### The change in volume per atom and substitution energy of tin-doped crystals from calculation

The table lists the change in volume per atom and substitution energy of 8 tin-doped crystals. All values were calculated with PBE in Quantum ESPRESSO 7.5.

| crystal | crystal structure | defect | change in volume (%) | substitution energy (eV) |
|---|---|---|---|---|
| TiN | rock salt | Sn-doped, cell of 32 atoms | 2.415 | 6.571 |
| AlGa2SbP2 | P3m1 | Sn-doped, cell of 24 atoms | 2.619 | 1.542 |
| AlGaIn2O6 | P-6m2 | Sn-doped, cell of 30 atoms | 1.358 | 1.016 |
| GaIn3As2P2 | P-4m2 | Sn-doped, cell of 32 atoms | 2.245 | 0.910 |
| Cd | hcp | Sn-doped, +2% biaxial strain in the (0001) plane, cell of 36 atoms | 1.536 | 0.285 |
| InN | zinc blende | Sn-doped, cell of 32 atoms | 0.325 | -0.008 |
| GaIn3Br3 | Pm-3m | Sn-doped, cell of 28 atoms | 0.360 | -0.509 |
| Nb | bcc | Sn-doped, cell of 32 atoms | 0.403 | -0.660 |

Crystals with a larger change in volume per atom mostly have a higher substitution energy as well. Sn-doped Nb does not fit this pattern when set beside Sn-doped InN. Its change in volume per atom is larger, 0.403 % against 0.325 %. Its substitution energy is lower, -0.660 eV against -0.008 eV. The defect energies assume neutral defects. Atoms added or removed are exchanged with the pure elements.